Results for crystals of space group P-4m2 that contain bismuth: Debye temperature and lattice parameter a

The table below lists the Debye temperature and lattice parameter a of 7 crystals of space group P-4m2 that contain bismuth, which I calculated with PET-MAD-S 1.6 in UPET.

| crystal | elastic Debye temperature (K) | a (Å) |
|---|---|---|
| Al4Bi3As | 243 | 4.369 |
| GaInBiAs | 207 | 4.354 |
| AlGaBi2 | 196 | 4.503 |
| AlInBi2 | 181 | 4.629 |
| RbK3Bi8 | 121 | 6.755 |
| Rb3KBi8 | 121 | 6.797 |
| Cs2AgBiSb2 | 110 | 5.351 |

The Debye temperature ranges from 110 K for Cs2AgBiSb2 up to 243 K for Al4Bi3As. As a rough rule, the higher the Debye temperature, the smaller the lattice parameter a, with some exceptions.

I would point to Rb3KBi8 and Cs2AgBiSb2 as a case that goes against this. Although Rb3KBi8 has the higher Debye temperature (121 K, compared with 110 K), its lattice parameter a (6.797 Å) is larger than that of Cs2AgBiSb2 (5.351 Å). The mean Debye temperature is 207 K for the 3 crystals that contain aluminium and 140 K for all others.